Linear thermal expansion coefficient at 300 K, entropy at 298 K, mean nearest-neighbour distance and longitudinal speed of sound of crystals of two elements

The table lists linear thermal expansion coefficient at 300 K, entropy at 298 K, mean nearest-neighbour distance and longitudinal speed of sound for 11 crystals of two elements, calculated with PET-OMAD-S in UPET.

```
crystal,structure,linear thermal expansion at 300 K (×10⁻⁶/K),entropy at 298 K (J/(K·mol of atoms)),mean nearest-neighbour distance (Å),longitudinal speed of sound (km/s)
Al2O3,R-3c,5.85,11,1.8626,10.6
NbMo,Cmmm,6.01,31,2.7556,5.4
AlMo3,Pm-3n,6.08,25,2.5320,6.8
MoSi2,I4/mmm,7.33,20,2.5897,8.1
FeS2,Pnnm,7.51,18,2.1926,8.1
Ta7W,Im-3m,8.23,43,2.8246,3.6
ZrSi,Cmcm,8.43,25,2.5876,6.6
AuPd,P4/mmm,12.41,40,2.7888,3.8
Ca2Bi,I4/mmm,18.65,42,3.2319,3.6
Mg2Pb,antifluorite,25.83,38,2.9559,3.7
RbCl,CsCl type,52.77,48,3.3658,3.2
```

- A lower longitudinal speed of sound is mostly found in crystals whose mean nearest-neighbour distance is larger.
- The trend fails for MoSi2 against AlMo3. Mean nearest-neighbour distance: 2.5897 Å and 2.5320 Å. Longitudinal speed of sound: 8.1 km/s and 6.8 km/s. So MoSi2 has the larger mean nearest-neighbour distance, yet its longitudinal speed of sound is higher.
- Mean nearest-neighbour distance ranges from 1.8626 Å for Al2O3 to 3.3658 Å for RbCl.